Below are the lattice parameter a and density of 8 crystals of space group P3m1. The calculations used PBEsol+D3 as implemented in GPAW 26.7.0. Mean atomic masses need no calculation of the kind above. They are read off the chemical formula.

| crystal | a (Å) | mean atomic mass (u) | density (g/cm³) |
|---|---|---|---|
| MgPbAs2 | 4.328 | 95.3 | 5.7 |
| MgSnAs2 | 4.246 | 73.2 | 4.5 |
| MgZn2Se3 | 4.005 | 65.3 | 4.7 |
| MgGeAs2 | 4.086 | 61.7 | 4.2 |
| MgSiAs2 | 3.990 | 50.6 | 3.6 |
| GaB2SbP2 | 3.571 | 45.8 | 4.7 |
| Al6AsP5 | 3.869 | 32.6 | 2.6 |
| Al5GaN6 | 3.127 | 24.1 | 3.8 |

There is a tendency for the lattice parameter a to be larger when the mean atomic mass is higher. MgZn2Se3 and MgGeAs2 go against this tendency. MgZn2Se3 has the higher mean atomic mass (65.3 u against 61.7 u), yet its lattice parameter a is smaller: 4.005 Å against 4.086 Å.